Comparing effective hole mass and mean nearest-neighbour distance across crystals of space group I4/mmm

This table lists the effective hole mass and mean nearest-neighbour distance of 6 crystals of space group I4/mmm. The values were calculated with PBEsol in Quantum ESPRESSO 7.5.

```
crystal     hole mass (mₑ)  mean nearest-neighbour distance (Å)
SrO2                   2.3                                 1.85
Ba3Sc2O5F2             1.8                                 2.28
ScAlTl2F8              1.5                                 2.04
Ag3Cl2F                0.7                                 2.43
Ca4As2O                0.3                                 2.55
Ca2PbO4                1.3                                 2.11
```

Of all crystals in the table, Ca4As2O has the largest mean nearest-neighbour distance, at 2.55 Å. SrO2 has the smallest mean nearest-neighbour distance, at 1.85 Å. When the effective hole mass is larger, the mean nearest-neighbour distance is usually smaller. One exception can be seen when Ba3Sc2O5F2 is compared with ScAlTl2F8. Ba3Sc2O5F2 has the larger effective hole mass, 1.8 mₑ against 1.5 mₑ. But its mean nearest-neighbour distance is larger, 2.28 Å against 2.04 Å.